Below are the calculated band gaps of 11 crystals that contain barium. The calculations used WC as implemented in Quantum ESPRESSO. Structural relaxation was carried out in advance with PBE, and the values were calculated for those structures. The mean atomic mass depends only on the formula of a crystal and is therefore not part of the calculated results.

```
crystal     structure  mean atomic mass (u)  band gap (eV)
BaCaRe2H18      P-3m1                    26          3.445
Ba2YNbO6        Fm-3m                    55          2.932
Ba2ScNbO6       Fm-3m                    51          2.652
Ba2Ti3PbO9       P3m1                    51          2.565
Ba2ZrTiO6       Fm-3m                    51          2.288
BaTiO3       P6_3/mmc                    47          1.778
Ba2TiPbO6       Fm-3m                    63          1.268
Ba2TiPbO6        Amm2                    63          0.508
Ba3Cu2As4        C2/m                    93          0.000
BaHfBiAs          R3m                   150          0.000
Ba2TaFeO6      P4/mmm                    61          0.000
```

There is a general tendency for a higher mean atomic mass to go with a smaller band gap. The comparison of Ba2YNbO6 with BaTiO3 runs against the tendency: the mean atomic mass of Ba2YNbO6 is higher (55 u against 47 u), whereas its band gap is larger (2.932 eV against 1.778 eV).

With WC, calculated band gaps tend to be smaller than measured values.